Table of band gap, mean nearest-neighbour distance and formation energy, crystals of space group Cmcm that contain silver

This table holds band gap, mean nearest-neighbour distance and formation energy for 12 crystals of space group Cmcm that contain silver, all calculated in VASP 6.6.1 at the PBEsol level.

\begin{tabular}{lrrr}
\hline
crystal & band gap (eV) & mean nearest-neighbour distance (Å) & formation energy (eV/atom) \\
\hline
CaAg & 0.0 & 2.97 & -0.306 \\
Ag2AuBr3 & 0.0 & 2.69 & -0.268 \\
Hf2Ag & 0.0 & 2.96 & 0.046 \\
AgAuSe & 0.0 & 2.54 & 0.074 \\
AgAuTe & 0.0 & 2.69 & 0.072 \\
Ag2AuI3 & 0.2 & 2.82 & -0.226 \\
AgAuS & 0.4 & 2.39 & 0.055 \\
CuAgO & 0.8 & 2.01 & -0.255 \\
Cu2AgBr3 & 0.8 & 2.52 & -0.287 \\
AgBiSCl2 & 1.1 & 2.62 & -0.644 \\
CsAg2Br3 & 2.1 & 2.82 & -0.923 \\
RbAg2I3 & 2.1 & 2.96 & -0.792 \\
\hline
\end{tabular}

As a rule, the formation energy is lower in crystals whose band gap is larger. The tendency does not hold for AgAuS and CaAg. Despite a larger band gap (0.4 eV against 0.0 eV), AgAuS has a higher formation energy, 0.055 eV/atom against -0.306 eV/atom. For the 5 crystals that contain gold, the mean formation energy comes to -0.059 eV/atom. The other crystals give -0.452 eV/atom. No monotonic trend in formation energy down the group: AgAuS 0.055 eV/atom, AgAuSe 0.074 eV/atom, AgAuTe 0.072 eV/atom. The highest formation energy in the table belongs to AgAuSe (0.074 eV/atom), the lowest to CsAg2Br3 (-0.923 eV/atom).